Using SevenNet at the SevenNet-0 level, we obtain the elastic constant C44, density and volume per atom for 11 crystals that contain niobium. The table below summarizes them.

```
crystal              C44 (GPa)  density (g/cm³)  volume per atom (Å³)
TaNb5N6 (P-6m2)          138.8             9.26                10.908
ZrNbN2 (P4/nmm)           43.8             7.36                11.963
NbCrS2O10 (P4)            35.5             3.64                12.010
ZrTi2NbO8 (I-4m2)         14.2             4.56                12.368
Nb4CN2 (I4/mmm)           58.0             7.84                12.463
NbCo2Ru (P4/mmm)          75.9             9.94                13.022
Sm2NbVO8 (I-4)            36.3             6.01                13.191
TiNbAl2Ru4 (P4/mmm)       63.5             8.59                14.482
Ba2NbBiO6 (P4/mmm)        33.7             6.83                16.346
NbFe6Sn6 (P6/mmm)          0.5             8.66                16.827
Nb3Sb (Pm-3n)             63.1             8.87                18.741
```

Among these crystals, TaNb5N6 has the highest elastic constant C44, 138.8 GPa, and NbFe6Sn6 the lowest, 0.5 GPa. The table shows a general tendency for the elastic constant C44 to rise as the density rises. NbFe6Sn6 and Sm2NbVO8 depart from the trend. With a density of 8.66 g/cm³, NbFe6Sn6 exceeds Sm2NbVO8 (6.01 g/cm³), yet the elastic constant C44 of NbFe6Sn6, 0.5 GPa, is lower than that of Sm2NbVO8, 36.3 GPa. If we separate the 3 crystals that contain nitrogen from the rest, their mean elastic constant C44 is 80.2 GPa, against 40.3 GPa for the remainder.